**Table of longitudinal speed of sound, Poisson's ratio and shear modulus for crystals that contain silicon**

This table lists longitudinal speed of sound, Poisson's ratio and shear modulus for 6 crystals that contain silicon. All values were calculated with RPBE in SIESTA.

| crystal | structure | longitudinal speed of sound (km/s) | Poisson's ratio | shear modulus (GPa) |
|---|---|---|---|---|
| SiO2 | rutile | 11.34 | 0.20 | 196.77 |
| SiC | zinc blende | 12.20 | 0.15 | 190.09 |
| NiSi2 | fluorite | 6.50 | 0.35 | 45.63 |
| SiO2 | P3_221 | 6.15 | 0.11 | 42.19 |
| SiO2 | P3_121 | 6.12 | 0.10 | 41.89 |
| SiGe2Sn | P-4m2 | 4.75 | 0.21 | 37.22 |

The shear modulus ranges from 37.22 GPa for SiGe2Sn to 196.77 GPa for SiO2 (rutile). A higher longitudinal speed of sound tends to go with a higher shear modulus. SiC and SiO2 (rutile) run against this tendency. The longitudinal speed of sound of SiC is higher, at 12.20 km/s against 11.34 km/s. Yet its shear modulus is lower, at 190.09 GPa against 196.77 GPa.